Listed below are 16 crystals with the rock-salt structure together with their formation energy and Fermi velocity, as obtained from calculations with rev-vdW-DF2 in VASP.

```
crystal	formation energy (eV/atom)	mean Fermi velocity (×10⁵ m/s)
GaSb	0.037	11.44
GaTe	-0.231	11.09
GaSe	-0.398	9.49
CuTe	0.013	9.13
HS	1.023	8.59
CuS	-0.219	7.53
GeC	1.187	7.04
SnC	1.195	6.88
HgBr	-0.338	6.24
MoN	-0.217	6.03
HgCl	-0.324	5.83
SiC	0.454	4.90
CuO	-0.599	4.57
CdSe	-0.486	3.90
FeSe	0.086	2.40
FeTe	0.348	2.10
```

Comparing the columns for Fermi velocity and formation energy reveals no consistent trend.